## Calculated mean nearest-neighbour distance, ionisation energy and band gap of films with (100) faces

Below are 8 films with (100) faces with their mean nearest-neighbour distance, ionisation energy and band gap, all calculated with HSE06 using VASP.

```json
[
  {"crystal": "K2S3(100)", "crystal structure": "Cmc2_1", "film": "7.2 Å", "mean nearest-neighbour distance (Å)": 2.488, "ionisation energy (eV)": 5.2, "band gap (eV)": 2.82},
  {"crystal": "CdAg2SiTe4(100)", "crystal structure": "I-42m", "film": "9.4 Å", "mean nearest-neighbour distance (Å)": 2.594, "ionisation energy (eV)": 5.6, "band gap (eV)": 1.08},
  {"crystal": "Ga2In3P5(100)", "crystal structure": "I-4m2", "film": "8.0 Å", "mean nearest-neighbour distance (Å)": 2.434, "ionisation energy (eV)": 5.6, "band gap (eV)": 1.90},
  {"crystal": "InAlN2(100)", "crystal structure": "Pna2_1", "film": "8.6 Å", "mean nearest-neighbour distance (Å)": 1.887, "ionisation energy (eV)": 5.9, "band gap (eV)": 2.15},
  {"crystal": "SrZnAsF(100)", "crystal structure": "P4/nmm", "film": "4.1 Å", "mean nearest-neighbour distance (Å)": 2.416, "ionisation energy (eV)": 4.5, "band gap (eV)": 1.65},
  {"crystal": "Ta2ZnO6(100)", "crystal structure": "P4_2/mnm", "film": "4.7 Å", "mean nearest-neighbour distance (Å)": 1.868, "ionisation energy (eV)": 8.7, "band gap (eV)": 5.09},
  {"crystal": "TaNO(100)", "crystal structure": "P2_1/c", "film": "4.9 Å", "mean nearest-neighbour distance (Å)": 1.948, "ionisation energy (eV)": 7.4, "band gap (eV)": 2.16},
  {"crystal": "Al2AsP(100)", "crystal structure": "Pmn2_1", "film": "5.9 Å", "mean nearest-neighbour distance (Å)": 2.354, "ionisation energy (eV)": 6.1, "band gap (eV)": 1.89}
]
```

The largest mean nearest-neighbour distance belongs to CdAg2SiTe4(100), at 2.594 Å, and the smallest mean nearest-neighbour distance to Ta2ZnO6(100), at 1.868 Å. As a tendency, the mean nearest-neighbour distance is smaller where the ionisation energy is higher. The tendency does not hold for CdAg2SiTe4(100) against SrZnAsF(100). With an ionisation energy of 5.6 eV against 4.5 eV, CdAg2SiTe4(100) still has a mean nearest-neighbour distance of 2.594 Å, which is larger than the 2.416 Å of SrZnAsF(100).